The table below lists the phonon-limited electron mobility at 300 K and c-axis phonon-limited hole mobility at 300 K of 12 crystals of space group P3m1, calculated with r2SCAN in VASP. Mobilities combine HSE06 bands (VASP) with GGA electron–phonon couplings (Quantum ESPRESSO).

```
crystal	electron mobility at 300 K (cm²/(V s))	c-axis phonon-limited hole mobility at 300 K (cm²/(V s))
AlIn2Sb3	15966	327.55
AlGa2As3	5786	282.07
AlGaIn2N4	1214	2.44
ZnCdTe2	1080	67.61
MgZnTe2	640	40.24
Al3InN4	491	0.02
MgZn2SeS2	383	0.88
AlB2N3	349	9.21
Al2InAsP2	314	60.29
AlB2SbP2	237	200.58
HfZnN2	27	61.29
ZrZnN2	12	53.37
```

The c-axis phonon-limited hole mobility at 300 K ranges from 0.02 cm²/(V s) for Al3InN4 to 327.55 cm²/(V s) for AlIn2Sb3. For these crystals, knowing the c-axis phonon-limited hole mobility at 300 K gives little indication of the phonon-limited electron mobility at 300 K. For the 5 entries that contain nitrogen, the c-axis phonon-limited hole mobility at 300 K averages 25.27 cm²/(V s). The remaining entries average 139.89 cm²/(V s).